## Calculated electron affinity, ionisation energy and minimum direct gap of films that contain magnesium

This table covers 18 films that contain magnesium. For each crystal it gives the electron affinity, ionisation energy and minimum direct gap. The values come from calculations with HSE06 in VASP 6.6.1. Before these calculations, all structures were relaxed with PBE.

```
crystal             crystal structure                    film  electron affinity (eV)  ionisation energy (eV)  minimum direct gap (eV)
MgO(0001)                    P6_3/mmc                  12.7 Å                   1.862                     6.7                      4.8
SrMgTeSe(11-20)                   R3m                   4.3 Å                   2.419                     5.3                      2.9
MgSiO3(11-20)                     R3c                   9.8 Å                   2.680                     7.7                      5.1
SrMg2N2(11-20)                  P-3m1                   5.5 Å                   2.877                     3.8                      1.0
Mg2SeS(11-20)                    P3m1                  10.3 Å                   2.999                     6.9                      3.9
Mg2TeS(010)                        Cm                  10.8 Å                   3.051                     6.2                      3.1
CaMg2Bi2(11-20)                 P-3m1                   4.8 Å                   3.107                     4.8                      1.7
MgTe(110)                 zinc blende                  11.5 Å                   3.129                     6.4                      3.2
MgAl2N2(11-20)                   R-3m                   7.6 Å                   3.159                     4.3                      1.5
Mg2SiSnN4(100)                    I-4                   4.7 Å                   3.387                     5.0                      1.7
MgZnO2(11-20)                    R-3m                   6.1 Å                   3.405                     5.9                      2.5
MgCdTe2(11-20)                    R3m                   9.3 Å                   3.475                     6.1                      2.6
MgGeN2(11-20)                    P3m1                   9.7 Å                   3.746                     5.7                      1.9
MgCd4TeS4(100)                  I-4m2                   8.6 Å                   3.815                     5.8                      2.0
MgHg2Te2Se(100)                 I-4m2                   4.6 Å                   3.939                     5.9                      2.0
Mg2ZnCdO4(11-20)                  R3m                   7.8 Å                   4.202                     6.8                      2.6
Mg2Sn2SbAs3(11-20)                  –  9 Å, Sb at the surface                   4.440                     5.4                      0.9
MgZn2CdO4(010)                   Amm2                   8.0 Å                   4.931                     5.5                      0.6
```

The minimum direct gap ranges from 0.6 eV for MgZn2CdO4(010) to 5.1 eV for MgSiO3(11-20). The minimum direct gap and the ionisation energy tend to rise together. There may be exceptions.

Not every pair follows the trend. For SrMgTeSe(11-20), the minimum direct gap is 2.9 eV and the ionisation energy is 5.3 eV. For MgHg2Te2Se(100), they are 2.0 eV and 5.9 eV. So SrMgTeSe(11-20) has the larger minimum direct gap but the lower ionisation energy. Averaged over the 4 crystals that contain nitrogen, the minimum direct gap is 1.5 eV. Averaged over the others, it is 2.7 eV.